UPET was used to calculate elastic constant C12, elastic constant C33 and entropy at 298 K at the PET-OMAD-S level for 18 crystals of space group P6/mmm, and the table reports the values obtained.

```
crystal,C12 (GPa),C33 (GPa),entropy at 298 K (J/(K·mol of atoms))
HfTi3B8,41.11,399,10.87
TiB2,61.73,444,9.22
LuYCo6B4,106.71,310,23.09
MgB2,77.49,305,11.32
HfNb3B8,90.61,342,13.78
Hf3NbB8,50.09,346,14.64
MgTi3B8,34.86,381,9.78
LaZn5,55.44,137,40.50
Ti,78.25,197,30.16
YCu5,81.55,194,35.63
YCo3B2,99.15,277,21.97
YZn5,56.11,167,36.94
SrGa2,25.61,46,42.05
HfAl3B8,122.36,393,13.20
Hf3TaB8,49.64,347,15.30
SrPd5,82.89,240,38.43
BaPd5,77.26,211,40.25
ScB2,53.68,329,11.66
```

The values of entropy at 298 K and elastic constant C12 in the table are not related in a clear way. The largest value of elastic constant C12 is found for HfAl3B8, the smallest for SrGa2. The two values are 122.36 GPa and 25.61 GPa.